We use MACE to calculate, with MACE-MPA-0, the minimum optical phonon frequency, Young's modulus, volume per atom and maximum zone-centre phonon frequency without LO shift of 11 crystals that contain lithium. The table collects the results.

| crystal | min. optical phonon at Γ (cm⁻¹) | Young's modulus (GPa) | volume per atom (Å³) | max. phonon at Γ, no LO shift (cm⁻¹) |
|---|---|---|---|---|
| Li3Mg2 (C2/m) | 114.94 | 33 | 20.8 | 319 |
| BaLi5 (P6/mmm) | 77.49 | 17 | 28.7 | 337 |
| Li2AgBi (Cmcm) | 16.99 | 38 | 21.7 | 343 |
| LiGa3As2Se2 (P-4m2) | 54.34 | 59 | 23.8 | 350 |
| Li2SnPbO4 (P-6m2) | 57.53 | 51 | 14.6 | 574 |
| Li2Mn3CdO8 (R-3m) | 91.17 | 118 | 11.8 | 605 |
| Li2NbFe3O8 (R-3m) | 52.67 | 135 | 11.6 | 624 |
| Li2ReMoO6 (R-3) | 155.99 | 165 | 11.0 | 672 |
| Ca2LiInO4 (P4/mmm) | -187.16 | 84 | 13.7 | 689 |
| KLiTi4O8 (F-43m) | 115.67 | 73 | 12.1 | 700 |
| NaLiTa2O6 (Cmmm) | -228.12 | 251 | 12.0 | 896 |

The Young's modulus ranges from 17 GPa for BaLi5 to 251 GPa for NaLiTa2O6. Where the volume per atom is larger, the Young's modulus tends to be lower. The tendency fails for LiGa3As2Se2 against Li3Mg2: the volume per atom of LiGa3As2Se2 is larger (23.8 Å³ versus 20.8 Å³), and still its Young's modulus is higher (59 GPa versus 33 GPa).

Read the negative entries in the table as imaginary frequencies. Wherever one appears, the structure is unstable as given.